## Computed density and mean nearest-neighbour distance of crystals of space group P4/nmm

Calculations with PET-OMat-S in UPET yield the density and mean nearest-neighbour distance for 21 crystals of space group P4/nmm. These values make up the table. The mean atomic mass is not a result of the calculations. It follows directly from the formula.

| crystal | density (g/cm³) | mean nearest-neighbour distance (Å) | mean atomic mass (u) |
|---|---|---|---|
| MnCoAs | 7.84 | 2.40 | 62.9 |
| MnGaGe | 7.21 | 2.52 | 65.8 |
| CeIr2P2 | 11.73 | 2.53 | 117.3 |
| NbNiGe2 | 8.14 | 2.54 | 74.2 |
| AlCu | 5.51 | 2.55 | 45.3 |
| TiRu | 8.20 | 2.55 | 74.5 |
| MnAgAs | 7.53 | 2.59 | 79.2 |
| MnAuAs | 10.01 | 2.60 | 108.9 |
| ZrSiS | 4.89 | 2.62 | 50.5 |
| ZrS | 5.66 | 2.62 | 61.6 |
| Ni2AuPdSn2 | 10.62 | 2.69 | 109.7 |
| AgMo | 9.86 | 2.70 | 101.9 |
| SrPdPtAs2 | 8.75 | 2.71 | 107.8 |
| NaZnAs | 4.31 | 2.76 | 54.4 |
| NaAlSi | 2.06 | 2.76 | 26.0 |
| TaMo | 13.60 | 2.77 | 138.4 |
| LiTi | 2.47 | 2.80 | 27.4 |
| LiMgPdSn | 6.02 | 2.80 | 64.1 |
| LiMgSb | 3.92 | 2.83 | 51.0 |
| LiLaBi2 | 8.13 | 3.11 | 141.0 |
| ZrCd | 7.61 | 3.12 | 101.8 |

The mean atomic mass and the density mostly rise together in this table. Compare LiLaBi2 with MnAuAs. The mean atomic mass is 141.0 u for LiLaBi2 and 108.9 u for MnAuAs. The density, however, is 8.13 g/cm³ for LiLaBi2 and 10.01 g/cm³ for MnAuAs, so it is lower for LiLaBi2. Of the two crystals, LiLaBi2 has the heavier atoms. It is nonetheless the less dense one. The reason is the volume per atom, which is 28.81 Å³ for LiLaBi2 and 18.07 Å³ for MnAuAs. The extra room more than offsets the extra mass.